# Computed basal-plane phonon-limited hole mobility at 300 K, effective electron mass and formation energy of crystals that contain phosphorus

We compute the basal-plane phonon-limited hole mobility at 300 K, effective electron mass and formation energy of 13 crystals that contain phosphorus with r2SCAN, using VASP 6.6.1, and collect the results in the table. Mobilities combine HSE06 bands (VASP) with GGA electron–phonon couplings (Quantum ESPRESSO).

| crystal | structure | basal-plane phonon-limited hole mobility at 300 K (cm²/(V s)) | electron mass (mₑ) | formation energy (eV/atom) |
|---|---|---|---|---|
| Ga3BP2N2 | P-4m2 | 109 | 0.2 | −0.3966 |
| GaInP2 | P-4m2 | 252 | 0.1 | −0.4162 |
| Ga2BP3 | I-4m2 | 606 | 0.3 | −0.3065 |
| Al2BAsP2 | I-4m2 | 435 | 0.3 | −0.3511 |
| Ga2AsP | R3m | 614 | 0.1 | −0.4803 |
| GaB2SbP2 | P3m1 | 2031 | 0.3 | −0.0177 |
| AlPS4 | I-4 | 15 | 0.8 | −0.7080 |
| AlPSe4 | I-4 | 18 | 0.7 | −0.4824 |
| Al2BP3 | P3m1 | 253 | 0.4 | −0.4031 |
| AlB2SbP2 | P3m1 | 1346 | 0.4 | −0.0664 |
| BaPH | R3m | 53 | 0.4 | −0.9132 |
| AlGaTlP3 | P3m1 | 225 | 0.1 | −0.3198 |
| AlGeP | P3m1 | 736 | 0.4 | −0.4344 |

Where the formation energy is higher, the basal-plane phonon-limited hole mobility at 300 K is usually higher too. One exception involves AlGaTlP3 and Ga2AsP. The formation energy of AlGaTlP3 is higher (−0.3198 eV/atom against −0.4803 eV/atom), but its basal-plane phonon-limited hole mobility at 300 K is lower (225 cm²/(V s) against 614 cm²/(V s)). The tendency also fails for Ga3BP2N2 and AlGeP. Here Ga3BP2N2 reaches −0.3966 eV/atom in formation energy against −0.4344 eV/atom for AlGeP, so its formation energy is higher, yet its basal-plane phonon-limited hole mobility at 300 K is lower, with 109 cm²/(V s) against 736 cm²/(V s).